**Calculated substitution energy and change in volume per atom of point defects in crystals that contain titanium**

In the table that follows, 17 point defects in crystals that contain titanium are listed together with their substitution energy and change in volume per atom, as calculated with SevenNet-0 in SevenNet 0.13.0.

```
crystal     crystal structure                      defect  substitution energy (eV)  change in volume (%)
ZrHf2TiO8                C222   S-doped, cell of 48 atoms                      3.88                  1.83
TiAl3              Cu3Au type  Zn-doped, cell of 32 atoms                      0.22                 -0.23
TiTa2MoC2                P3m1   W-doped, cell of 24 atoms                      0.56                 -0.58
HfTi4N5                  C2/m   P-doped, cell of 30 atoms                      3.09                  3.28
TiFe                CsCl type  Ag-doped, cell of 32 atoms                      1.50                  1.76
Hf3Ti3C2N4                 Cm  Pb-doped, cell of 36 atoms                      6.61                  2.98
ZrTiCN                    R3m  Se-doped, cell of 28 atoms                      2.76                  4.27
Ti6SiGe2                P-62m  Sb-doped, cell of 54 atoms                      1.10                  1.30
Ti2AlGa                  Pmmm  Hg-doped, cell of 32 atoms                      0.72                  0.78
Ba2ZrTiO6                Amm2  Ta-doped, cell of 40 atoms                      0.29                  0.13
TiTaAl6                P4/mmm  Ga-doped, cell of 32 atoms                      0.18                  0.00
HfTiW2Si4                  Pm  As-doped, cell of 32 atoms                      0.22                  0.66
TiPN3                    Amm2   C-doped, cell of 30 atoms                      2.69                  0.94
HfTiN                    Cmmm   B-doped, cell of 24 atoms                      2.72                  2.37
HfTiO4               P2_12_12  Nb-doped, cell of 24 atoms                      1.61                  1.92
Ti2NbSi2               P4/mbm  Zr-doped, cell of 30 atoms                      0.19                  1.35
TiSiO4                     C2  Hf-doped, cell of 36 atoms                     -0.68                  1.16
```

The substitution energy tends to be higher where the change in volume per atom is larger. The tendency does not hold for Hf-doped TiSiO4 and W-doped TiTa2MoC2. Here Hf-doped TiSiO4 has the larger change in volume per atom (1.16 %, against -0.58 % for W-doped TiTa2MoC2), but its substitution energy, -0.68 eV, is lower than the 0.56 eV found for W-doped TiTa2MoC2. When the 5 crystals that contain nitrogen are taken separately, their changes in volume per atom average 2.77 %. The other crystals average 0.84 %.